Each row of the table is one of 12 crystals that contain fluorine. The columns give the mean nearest-neighbour distance and minimum optical phonon frequency. All entries were obtained with PBEsol in the unnamed plane-wave code.

\begin{tabular}{lrr}
\hline
crystal & mean nearest-neighbour distance (Å) & min. optical phonon at Γ (cm⁻¹) \\
\hline
Na2ClF (R-3m) & 2.5083 & 129.4 \\
CdPtF6 (R-3) & 1.9786 & 110.4 \\
MgCuH3F (Amm2) & 1.7564 & 99.8 \\
CaF2 (P-62m) & 2.3296 & 71.9 \\
Sr2Cu2SeSF2 (P4mm) & 2.4223 & 64.5 \\
ZrIn2F6 (C2/m) & 2.1313 & 34.0 \\
KTlAs2F12 (P-1) & 1.9031 & 24.1 \\
SrMnF6 (Fm-3m) & 1.8780 & -26.8 \\
InOF (Fddd) & 2.1427 & -39.2 \\
LaLuF6 (P2/m) & 2.2615 & -59.8 \\
Cu2IF (P3m1) & 2.2180 & -112.2 \\
Sr2MnInO5F (Pmmm) & 2.0774 & -231.3 \\
\hline
\end{tabular}

No clear tendency links the mean nearest-neighbour distance to the minimum optical phonon frequency here. The mean nearest-neighbour distance ranges from 1.7564 Å for MgCuH3F to 2.5083 Å for Na2ClF. Negative entries in the phonon table stand for imaginary frequencies. An imaginary frequency means that the structure is not stable in this form. These calculations do not show whether every crystal here can be made. Some of them exist only on paper.